Project table of crystals of space group P-6m2 that contain gold with lattice parameter c, volume per atom and density

What follows are 6 crystals of space group P-6m2 that contain gold with their lattice parameter c, volume per atom and density. Every value comes from our own AM05 calculations in SIESTA.

| crystal | c (Å) | volume per atom (Å³) | density (g/cm³) |
|---|---|---|---|
| Au3Sn | 9.592 | 19.035 | 15.476 |
| Ag2AuPd | 9.319 | 16.294 | 13.226 |
| GaAg2Au | 9.166 | 16.747 | 11.959 |
| InAg2Au | 9.364 | 18.345 | 11.937 |
| Ag2AuSn | 9.363 | 18.995 | 11.614 |
| NiAuSn2 | 10.715 | 19.515 | 10.489 |

The largest volume per atom belongs to NiAuSn2, with 19.515 Å³, and the smallest volume per atom to Ag2AuPd, with 16.294 Å³. The lattice parameter c and the volume per atom mostly rise together here, with a few crystals out of step.

For Ag2AuPd and GaAg2Au the rule breaks down. The lattice parameter c is 9.319 Å for Ag2AuPd and 9.166 Å for GaAg2Au, while the volume per atom is 16.294 Å³ for Ag2AuPd and 16.747 Å³ for GaAg2Au, so the volume per atom of Ag2AuPd is smaller. Averaged over the 3 crystals that contain tin, the volume per atom is 19.182 Å³, compared with 17.129 Å³ for the remaining ones.